For this entry we calculated the minimum direct gap, effective electron mass and volume per atom of 16 crystals that contain mercury, using r2SCAN as implemented in VASP 6.6.1.

```
crystal              minimum direct gap (eV)  electron mass (mₑ)  volume per atom (Å³)
ZnCd2HgS4 (Pm)                           1.2                0.12                 24.03
MgHgS2 (P-4m2)                           1.5                0.18                 24.25
CdAg2HgAs2S6 (P1)                        1.7                0.52                 22.62
Mg2Cd3Hg3Se8 (P222)                      0.8                0.09                 28.47
CdHgS2 (Pca2_1)                          0.7                0.08                 25.82
Zn3Be2HgS6 (P3m1)                        1.3                0.31                 18.78
Ba2HgB2O6 (R-3m)                         2.2                0.41                 14.11
BeHg2PbTe4 (R3m)                         0.6                0.41                 34.58
HgTe (P3_121)                            1.1                0.41                 32.74
MgCdHg2Te4 (Pmm2)                        0.6                0.06                 35.00
Sc2Hg3Sb4 (P-43m)                        0.7                0.41                 31.93
Zn3CdHgS5 (R3m)                          1.2                0.16                 21.90
HgN2 (C2/m)                              1.2                0.19                 24.93
In2HgSe4 (I-4)                           1.0                0.12                 29.45
Zn3Hg2Se4S (R3m)                         0.4                0.06                 24.67
ZnCd3HgTe4Se (C222)                      0.7                0.07                 32.56
```

The volume per atom ranges from 14.11 Å³ for Ba2HgB2O6 up to 35.00 Å³ for MgCdHg2Te4. Where the minimum direct gap is larger, the volume per atom is usually smaller. An exception to watch for is HgTe. Its minimum direct gap of 1.1 eV is above the 0.4 eV of Zn3Hg2Se4S, and still its volume per atom (32.74 Å³) is larger than that of Zn3Hg2Se4S (24.67 Å³). The 4 crystals that contain tellurium have a mean volume per atom of 33.72 Å³. The others average 24.25 Å³.